I used UPET with PET-OMat-S to calculate the volume per atom, maximum zone-centre phonon frequency without LO shift and elastic constant C12 of 12 crystals of space group P3m1. The table collects the results.

\begin{tabular}{lrrr}
\hline
crystal & volume per atom (Å³) & max. phonon at Γ, no LO shift (cm⁻¹) & C12 (GPa) \\
\hline
Zn5Hg3Te8 & 32.2 & 179.1 & 29.01 \\
CaAl2SiPb & 24.7 & 330.2 & 47.48 \\
Pb2SeS & 35.2 & 150.8 & 50.59 \\
TiMoGe & 16.8 & 312.7 & 87.76 \\
Mn3PtRu2Sb3 & 19.1 & 200.8 & 101.78 \\
AlCoCu2 & 12.3 & 334.2 & 109.05 \\
Ni4Cu5Sn3 & 13.7 & 210.6 & 109.57 \\
TiCoNiSi6 & 14.2 & 394.1 & 116.69 \\
In3Ni2Au3Pd4 & 16.6 & 191.1 & 118.57 \\
Ta3Mo3C4 & 12.3 & 664.5 & 158.15 \\
WMoSi & 15.2 & 370.0 & 223.52 \\
GaB2SbN2 & 12.0 & 935.7 & 434.52 \\
\hline
\end{tabular}

No crystal here has an elastic constant C12 above that of GaB2SbN2 (434.52 GPa) or below that of Zn5Hg3Te8 (29.01 GPa). In most pairs of crystals, the one with the larger volume per atom has the lower elastic constant C12. The tendency does not hold for WMoSi and AlCoCu2. The volume per atom of WMoSi is larger (15.2 Å³ against 12.3 Å³), but its elastic constant C12 (223.52 GPa) is higher than that of AlCoCu2 (109.05 GPa). I find another exception in In3Ni2Au3Pd4 versus Ni4Cu5Sn3. The volume per atom is larger for In3Ni2Au3Pd4, 16.6 Å³ against 13.7 Å³, but the elastic constant C12 of In3Ni2Au3Pd4 (118.57 GPa) is higher than that of Ni4Cu5Sn3 (109.57 GPa).